Listed below are 6 crystals of space group P2 that contain carbon together with their density and lattice parameter c, as calculated with PBE in VASP 6.6.1.

| crystal | density (g/cm³) | c (Å) |
|---|---|---|
| GePbCO6 | 4.98 | 5.1969 |
| SiGeCO6 | 3.08 | 4.8731 |
| TiSiCO6 | 2.49 | 5.1215 |
| SiSnCO6 | 3.52 | 5.0722 |
| Ta2SiGe2PbC2 | 8.23 | 5.3315 |
| TaSi2Ge2PbC2 | 6.87 | 5.7317 |

As a rule, crystals with a larger lattice parameter c also tend to have a higher density, though the tendency is not strict. Compare TiSiCO6 with SiGeCO6. Although TiSiCO6 has the larger lattice parameter c (5.1215 Å versus 4.8731 Å), its density of 2.49 g/cm³ is lower than that of SiGeCO6, which is 3.08 g/cm³. The 3 crystals that contain lead have a mean lattice parameter c of 5.4200 Å, the others one of 5.0223 Å.

One should expect the volumes from PBE to be slightly larger than measured ones. The densities are then slightly too low.